Crystals of space group P2_1/c, minimum direct gaps

For 9 crystals of space group P2_1/c I ran LDA calculations in GPAW 26.7.0 to get the minimum direct gaps. The values are in the table. Geometries: relaxed earlier with PBE+D3(BJ), then kept fixed for these calculations. The mean atomic mass is fixed by the formula, so it is not part of the calculated results.

```
crystal	mean atomic mass (u)	minimum direct gap (eV)
LiAuI4	118.6	0.47
HfSe2	112.1	0.72
AuTeI	150.5	0.78
ZrS2	51.8	0.91
P2Se3	59.8	1.52
AsPS3	40.4	1.88
SiS2	30.7	2.92
As2O3	39.6	3.28
NaBH4O4	10.2	4.86
```

NaBH4O4 has the largest minimum direct gap in the table (4.86 eV), and LiAuI4 has the smallest minimum direct gap (0.47 eV). On the whole the mean atomic mass falls as the minimum direct gap rises, with some exceptions. AuTeI and LiAuI4 do not fit the trend: minimum direct gap 0.78 eV against 0.47 eV, yet mean atomic mass 150.5 u against 118.6 u, so the mean atomic mass of AuTeI is higher.